For this screening we calculated the effective hole mass and band gap of 9 crystals of space group C2/m using PBEsol as implemented in CP2K, and the results are collected in the table. The crystal structures were relaxed beforehand with PBE. The column with the mean atomic mass needs no calculation, since it follows from the chemical formula.

```
crystal     hole mass (mₑ)  band gap (eV)  mean atomic mass (u)
InAu7O4              0.995          0.379                129.80
SiGe                 0.125          0.404                 50.36
NaAu7O4              0.422          0.459                122.15
TlAu7O4              0.383          0.546                137.26
SiGeSn2O8            1.474          0.902                 38.84
Sc4Al3InN8           0.449          0.974                 30.48
Hf2SiGeO8            1.680          1.380                 48.81
YAlN2                1.030          1.946                 35.98
Ba4TaGaO8            3.043          3.172                 66.28
```

The effective hole mass and the band gap follow each other fairly well. A larger effective hole mass usually means a larger band gap. Not every crystal fits, though. InAu7O4 has an effective hole mass of 0.995 mₑ against 0.383 mₑ for TlAu7O4, but its band gap, at 0.379 eV, is smaller than the 0.546 eV of TlAu7O4. At the top of the range, the band gap of Ba4TaGaO8 is largest, at 3.172 eV. At the bottom sits InAu7O4, with 0.379 eV.